## Table of crystals of four elements with degree of spin polarisation near the Fermi level, maximum atomic spin moment and density of states near the Fermi level

We calculate degree of spin polarisation near the Fermi level, maximum atomic spin moment and density of states near the Fermi level for 8 crystals of four elements with PBE, running FLEUR MaX-R8.1, and list the results below. The mean atomic mass is not a calculated result. It follows directly from the formula.

```
crystal              mean atomic mass (u)  degree of spin polarisation (%)  max. spin moment of an atom (μB)  DOS within 0.2 eV of the Fermi level (states/eV per atom)
Hf2CoNi3Si4 (P-4m2)                  70.4                             1.83                              0.53                                                       0.57
FeCoNiRe (Pmmm)                      89.9                             7.07                              0.55                                                       1.29
Sr2ZrRuO6 (I4/m)                     46.4                            98.86                              1.25                                                       0.27
TiFeCoCu (P4mm)                      56.5                            45.80                              1.97                                                       0.73
Fe2NiPtB2 (Fmm2)                     64.5                            29.92                              2.17                                                       0.70
Mn6Ni2CN (P4/mmm)                    47.3                            19.89                              2.55                                                       0.64
Mn2Hg2Te3Se (P3m1)                  121.6                             7.54                              3.06                                                       0.38
MnAlCoSn (F-43m)                     64.9                            49.19                              3.25                                                       0.63
```

The density of states near the Fermi level spans from 0.27 states/eV per atom for Sr2ZrRuO6 to 1.29 states/eV per atom for FeCoNiRe. For this set, knowing the degree of spin polarisation near the Fermi level tells us little about the density of states near the Fermi level. Mean density of states near the Fermi level: 0.91 states/eV per atom for the 3 crystals that contain iron, 0.50 states/eV per atom for all others.